## Calculated densities of states near the Fermi level of crystals of space group P-4m2

The table below lists the densities of states near the Fermi level of 6 crystals of space group P-4m2, as calculated with r2SCAN in the unnamed code. All structures entered the calculations in the form obtained from an earlier relaxation with LDA. The mean atomic mass is given for reference. It is determined by the formula rather than by the calculations.

```json
[
  {"crystal": "CaHfNi2C2", "mean atomic mass (u)": 60.0, "DOS within 0.2 eV of the Fermi level (states/eV per atom)": 0.4},
  {"crystal": "Cr2SeO", "mean atomic mass (u)": 49.7, "DOS within 0.2 eV of the Fermi level (states/eV per atom)": 0.1},
  {"crystal": "HfVO4", "mean atomic mass (u)": 48.9, "DOS within 0.2 eV of the Fermi level (states/eV per atom)": 0.2},
  {"crystal": "MnCoNi3Pt3", "mean atomic mass (u)": 109.4, "DOS within 0.2 eV of the Fermi level (states/eV per atom)": 1.2},
  {"crystal": "La2Mn3AuSi4", "mean atomic mass (u)": 75.2, "DOS within 0.2 eV of the Fermi level (states/eV per atom)": 0.4},
  {"crystal": "Fe2Co3Ni3", "mean atomic mass (u)": 58.1, "DOS within 0.2 eV of the Fermi level (states/eV per atom)": 0.6}
]
```

Of the crystals in the table, MnCoNi3Pt3 has the highest density of states near the Fermi level, at 1.2 states/eV per atom, and Cr2SeO the lowest, at 0.1 states/eV per atom. On the whole, crystals with a higher density of states near the Fermi level also have a higher mean atomic mass. Consider, as a counterexample, Fe2Co3Ni3 and La2Mn3AuSi4. The density of states near the Fermi level is 0.6 states/eV per atom for Fe2Co3Ni3 and 0.4 states/eV per atom for La2Mn3AuSi4, whereas the mean atomic mass is 58.1 u and 75.2 u, so the mean atomic mass of Fe2Co3Ni3 is lower despite its higher density of states near the Fermi level. Averaged over the 3 crystals that contain nickel, the density of states near the Fermi level is 0.7 states/eV per atom. For the remaining crystals the mean is 0.2 states/eV per atom.